Density of states near the Fermi level and mean nearest-neighbour distance across films that contain silicon

The table lists density of states near the Fermi level and mean nearest-neighbour distance for 11 films that contain silicon, calculated at the PBE level with VASP.

| crystal | crystal structure | film | DOS within 0.2 eV of the Fermi level (states/eV per atom) | mean nearest-neighbour distance (Å) |
|---|---|---|---|---|
| ZrSi(010) | Cmcm | 19.9 Å | 0.6 | 2.639 |
| ZrHf2TiSi4(100) | – | 11 Å, Ti at the surface | 0.6 | 2.600 |
| TaSi2(001) | Fddd | 8.7 Å | 0.9 | 2.572 |
| Ni3Si(111) | Cu3Au type | 8.1 Å | 1.0 | 2.446 |
| CoIrSiGe(100) | P2_1 | 13.9 Å | 0.7 | 2.338 |
| NiPtSi2(110) | Pmc2_1 | 9.0 Å | 0.4 | 2.319 |
| NiSi2(110) | fluorite | 3.8 Å | 0.3 | 2.312 |
| CoNi4Si5(001) | – | 11 Å, Co at the surface | 0.4 | 2.312 |
| Co2NiSi6(100) | Immm | 3.8 Å | 0.5 | 2.298 |
| WSiC2(11-20) | R3m | 4.7 Å | 0.5 | 1.876 |
| SiC(010) | Cm | 5.6 Å | 0.3 | 1.688 |

A higher density of states near the Fermi level tends to go with a larger mean nearest-neighbour distance. The trend does not hold for Ni3Si(111) and ZrSi(010): with a higher density of states near the Fermi level (1.0 states/eV per atom against 0.6 states/eV per atom), Ni3Si(111) has a smaller mean nearest-neighbour distance (2.446 Å against 2.639 Å). WSiC2(11-20) likewise departs from the trend relative to NiSi2(110), combining a higher density of states near the Fermi level (0.5 states/eV per atom vs. 0.3 states/eV per atom) with a smaller mean nearest-neighbour distance (1.876 Å vs. 2.312 Å).